Table of substitution energy and distance to the site's neighbours for copper-doped crystals that contain arsenic

Below you will find 7 copper-doped crystals that contain arsenic, each with its substitution energy and distance to the site's neighbours as calculated in VASP 6.6.1 with r2SCAN.

| crystal | crystal structure | defect | substitution energy (eV) | mean distance to neighbours (Å) |
|---|---|---|---|---|
| NbSiAs | P4/nmm | Cu-doped, cell of 24 atoms | 0.98 | 2.5556 |
| Li2Mg2BiAs | P-4m2 | Cu-doped, cell of 24 atoms | 1.87 | 2.9735 |
| CaCo2As2 | I4/mmm | Cu-doped, cell of 25 atoms | 0.44 | 2.4259 |
| CsCo2As2 | I4/mmm | Cu-doped, cell of 25 atoms | 0.86 | 2.3695 |
| CdAs2 | I4_122 | Cu-doped, cell of 24 atoms | 1.25 | 2.4922 |
| NiAs2 | Pnnm | Cu-doped, cell of 24 atoms | 1.22 | 2.4408 |
| CdSiAs2 | I-42d | Cu-doped, cell of 32 atoms | 1.05 | 2.4465 |

On the whole, the substitution energy goes up with the distance to the site's neighbours: where the distance to the site's neighbours is larger, the substitution energy is mostly higher too. Compare Cu-doped NbSiAs with Cu-doped NiAs2: the distance to the site's neighbours is 2.5556 Å for Cu-doped NbSiAs and 2.4408 Å for Cu-doped NiAs2, so Cu-doped NbSiAs has the larger distance to the site's neighbours. Even so, its substitution energy of 0.98 eV is lower than the 1.22 eV of Cu-doped NiAs2. The distance to the site's neighbours is almost identical for Cu-doped CaCo2As2 and Cu-doped NiAs2, at 2.4259 Å and 2.4408 Å. Their substitution energy is not: 0.44 eV for Cu-doped CaCo2As2 and 1.22 eV for Cu-doped NiAs2. Cu-doped Li2Mg2BiAs has the highest substitution energy in the table, at 1.87 eV. The lowest substitution energy belongs to Cu-doped CaCo2As2, at 0.44 eV. The defect energies are for neutral defects, with atoms exchanged against the pure elements.